The density and volume per atom shown in the table for 16 crystals of space group Cm are not measured but computed, using PBE as implemented in VASP. Unlike the other columns, the mean atomic mass is not computed from the calculations. It is fixed by the formula alone.

| crystal | density (g/cm³) | volume per atom (Å³) | mean atomic mass (u) |
|---|---|---|---|
| Li3Cd3Ag6Sn4 | 7.70 | 19.9 | 92.5 |
| Be5CdO6 | 4.17 | 8.4 | 21.1 |
| Ga2In3Sb2P3 | 4.88 | 27.9 | 82.0 |
| GeSn2Te2Se | 5.96 | 29.9 | 107.4 |
| MgFeSe2 | 3.95 | 25.0 | 59.5 |
| InAgSn | 7.87 | 24.0 | 113.8 |
| Zn2Cd3Te2Se2S | 5.30 | 28.6 | 91.3 |
| Ni8Si7Ge | 6.18 | 12.4 | 46.2 |
| MgCuO2 | 4.14 | 12.0 | 30.0 |
| TiReSnTe6 | 6.69 | 30.8 | 124.3 |
| Sc2AlBN4 | 3.34 | 11.4 | 23.0 |
| Al2GaBN4 | 4.02 | 9.8 | 23.8 |
| Lu4S3O3 | 6.82 | 20.5 | 84.4 |
| AlGa2In2Sb3As2 | 5.07 | 29.8 | 91.1 |
| SiGe2Sn3C6 | 5.95 | 14.0 | 50.1 |
| Si5Ge6Pb | 4.62 | 23.4 | 65.3 |

Of all the crystals in the table, TiReSnTe6 has the largest volume per atom, at 30.8 Å³, whereas Be5CdO6 has the smallest volume per atom, at 8.4 Å³. A general trend links the two properties, in that a higher mean atomic mass usually comes with a larger volume per atom. A counterexample is provided by Li3Cd3Ag6Sn4, whose mean atomic mass of 92.5 u is higher than the 82.0 u of Ga2In3Sb2P3, while its volume per atom (19.9 Å³) is nevertheless smaller than the 27.9 Å³ of Ga2In3Sb2P3. Likewise, InAgSn has a higher mean atomic mass than AlGa2In2Sb3As2, at 113.8 u compared with 91.1 u, and yet the volume per atom of InAgSn (24.0 Å³) is smaller than that of AlGa2In2Sb3As2 (29.8 Å³). Grouping the table in two, the 3 crystals that contain tellurium reach a mean volume per atom of 29.8 Å³, and the other crystals one of 18.3 Å³. A close similarity in mean atomic mass does not guarantee one in volume per atom. Li3Cd3Ag6Sn4 (92.5 u) and AlGa2In2Sb3As2 (91.1 u) are a case in point, with a volume per atom of 19.9 Å³ and 29.8 Å³.